# Log entry: band gaps of crystals that contain potassium

For 10 crystals that contain potassium I ran LDA calculations in FLEUR MaX-R8.1 to get the band gaps. The values are in the table. I used structures relaxed beforehand with PBEsol. I took the mean atomic mass from the formula, not from the calculations.

```
crystal         structure  band gap (eV)  mean atomic mass (u)
KGa9Co2            P6/mmm           0.00                  65.4
KIn9Co2            P6/mmm           0.00                  99.2
KAg                P4/mmm           0.00                  73.5
KAg3           Cu3Au type           0.00                  90.7
KAl2Ga              F-43m           0.00                  40.7
KHgF3    cubic perovskite           0.28                  59.3
KMgH3    cubic perovskite           2.18                  13.3
KLiSe              P4/nmm           2.44                  41.7
KCdF3    cubic perovskite           2.78                  41.7
KZnF3    cubic perovskite           3.63                  32.3
```

I see a tendency for the band gap to be smaller where the mean atomic mass is higher. Compare KHgF3 and KAl2Ga. The mean atomic mass of KHgF3 is higher (59.3 u against 40.7 u), and still its band gap is larger (0.28 eV against 0.00 eV). KCdF3 and KMgH3 likewise do not fit. I get a higher mean atomic mass for KCdF3 (41.7 u) than for KMgH3 (13.3 u), and still the band gap of KCdF3 (2.78 eV) is larger than that of KMgH3 (2.18 eV). Replacing one element by the next in its group, KZnF3 3.63 eV, KCdF3 2.78 eV, KHgF3 0.28 eV, lowers the band gap each time. I split the table: the 3 crystals that contain fluorine average 2.23 eV in band gap, the remaining ones 0.66 eV.